In the table that follows, each of 6 crystals of space group P6_222 is listed with its lattice parameter c and mean nearest-neighbour distance, as calculated in VASP with optB88-vdW.

```json
[
  {"crystal": "TaSi2", "c (Å)": 6.60, "mean nearest-neighbour distance (Å)": 2.59},
  {"crystal": "MoSi2", "c (Å)": 6.62, "mean nearest-neighbour distance (Å)": 2.58},
  {"crystal": "NbSi2", "c (Å)": 6.63, "mean nearest-neighbour distance (Å)": 2.60},
  {"crystal": "WSi2", "c (Å)": 6.66, "mean nearest-neighbour distance (Å)": 2.59},
  {"crystal": "NbGe2", "c (Å)": 6.82, "mean nearest-neighbour distance (Å)": 2.69},
  {"crystal": "MoPb2", "c (Å)": 7.63, "mean nearest-neighbour distance (Å)": 2.99}
]
```

Broadly speaking, the crystals with a larger mean nearest-neighbour distance are also those with a larger lattice parameter c, though the link is a tendency rather than a rule. One exception is TaSi2 compared with MoSi2. Its mean nearest-neighbour distance of 2.59 Å exceeds the 2.58 Å of MoSi2, while its lattice parameter c of 6.60 Å is smaller than the 6.62 Å of MoSi2. The lattice parameter c ranges from 6.60 Å for TaSi2 up to 7.63 Å for MoPb2.